Table of shear modulus, elastic constant C11 and elastic constant C44 for crystals that contain tin

For 11 crystals that contain tin, the shear modulus, elastic constant C11 and elastic constant C44 were calculated with PET-OMat-S, using UPET 0.3.1. The table collects the results.

| crystal | structure | shear modulus (GPa) | C11 (GPa) | C44 (GPa) |
|---|---|---|---|---|
| CoSnSb2 | R3m | 6 | 66.80 | 1.92 |
| Li4InAgSn2 | R-3m | 13 | 72.37 | 12.19 |
| La5Sn3 | P6_3/mcm | 23 | 83.76 | 23.39 |
| ZnSnAs2 | P3m1 | 25 | 93.18 | 19.63 |
| Si12Sn3C | P3m1 | 44 | 138.32 | 40.36 |
| InPd6Sn | Fm-3m | 46 | 176.27 | 66.52 |
| FeCo2Sn | Heusler | 46 | 181.40 | 78.48 |
| Ti3SnC4 | P-43m | 41 | 184.74 | 50.68 |
| Ir3RuSn4 | R3 | 49 | 237.37 | 53.09 |
| ZnSnN2 | P-4m2 | 68 | 258.39 | 94.27 |
| SnO2 | fluorite | 44 | 433.59 | 4.67 |

Of all entries, SnO2 shows the highest elastic constant C11 and CoSnSb2 the lowest elastic constant C11. As a rule, though not without exceptions, a higher elastic constant C11 goes with a higher shear modulus in this table. Compare Ti3SnC4 with InPd6Sn: a higher elastic constant C11 for Ti3SnC4 (184.74 GPa against 176.27 GPa) comes with a lower shear modulus (41 GPa against 46 GPa).